**Gap between filled and empty levels and distance to the site's neighbours of palladium-doped crystals that contain oxygen**

I ran r2SCAN calculations in VASP for 9 palladium-doped crystals that contain oxygen, and the table collects the resulting gap between filled and empty levels and distance to the site's neighbours.

<table>
<tr><th>crystal</th><th>crystal structure</th><th>defect</th><th>gap between filled and empty levels (eV)</th><th>mean distance to neighbours (Å)</th></tr>
<tr><td>Ta2O5</td><td>Cmmm</td><td>Pd-doped, cell of 28 atoms</td><td>0.00</td><td>1.97</td></tr>
<tr><td>SrTiO3</td><td>cubic perovskite</td><td>Pd-doped, cell of 40 atoms</td><td>1.34</td><td>1.98</td></tr>
<tr><td>TiGeO4</td><td>Cmmm</td><td>Pd-doped, cell of 24 atoms</td><td>1.23</td><td>1.98</td></tr>
<tr><td>LiNbO3</td><td>R3c</td><td>Pd-doped, cell of 40 atoms</td><td>0.00</td><td>1.99</td></tr>
<tr><td>TiO2</td><td>Pbcn</td><td>Pd-doped, cell of 24 atoms</td><td>1.51</td><td>2.00</td></tr>
<tr><td>Ba6Ni5O15</td><td>R32</td><td>Pd-doped, cell of 26 atoms</td><td>0.70</td><td>2.01</td></tr>
<tr><td>HfSn3O8</td><td>Pmmm</td><td>Pd-doped, cell of 24 atoms</td><td>1.24</td><td>2.02</td></tr>
<tr><td>LiTaO3</td><td>R3c</td><td>Pd-doped, cell of 40 atoms</td><td>0.00</td><td>2.34</td></tr>
<tr><td>Bi2SeO2</td><td>I4/mmm</td><td>Pd-doped, cell of 25 atoms</td><td>0.00</td><td>2.53</td></tr>
</table>

The largest distance to the site's neighbours in the table belongs to Pd-doped Bi2SeO2 (2.53 Å), and the smallest to Pd-doped Ta2O5 (1.97 Å). Comparing the gap between filled and empty levels with the distance to the site's neighbours across the table, no obvious trend shows up.